# Point defects in crystals that contain iron: outward shift of the neighbours, maximum atomic spin moment and maximum shift of a host atom

Below are the outward shift of the neighbours, maximum atomic spin moment and maximum shift of a host atom of 6 point defects in crystals that contain iron, each calculated with PBEsol using GPAW 26.7.0.

```
crystal,crystal structure,defect,mean outward shift of neighbours (Å),max. spin moment of an atom (μB),max. shift of a host atom (Å)
FeAsCl,Pmn2_1,"As vacancy, cell of 23 atoms",0.193,1.87,0.21
FeRu2Sn,Heusler,"Fe-on-Sn antisite, cell of 32 atoms",-0.102,3.01,0.10
FePI,Pmn2_1,"Fe-on-P antisite, cell of 24 atoms",0.054,2.62,0.08
MnFe,CsCl type,"Fe vacancy, cell of 31 atoms",-0.075,1.61,0.07
YAl8Fe4,I4/mmm,"Fe-on-Al antisite (14-fold site), cell of 26 atoms",-0.031,2.36,0.06
AlFe3,Fm-3m,"Fe-on-Al antisite, cell of 32 atoms",-0.056,2.33,0.06
```

The largest maximum atomic spin moment in the table belongs to the Fe-on-Sn antisite in FeRu2Sn, at 3.01 μB, and the smallest to the Fe vacancy in MnFe, at 1.61 μB. There is no evident trend connecting the outward shift of the neighbours with the maximum atomic spin moment in these data.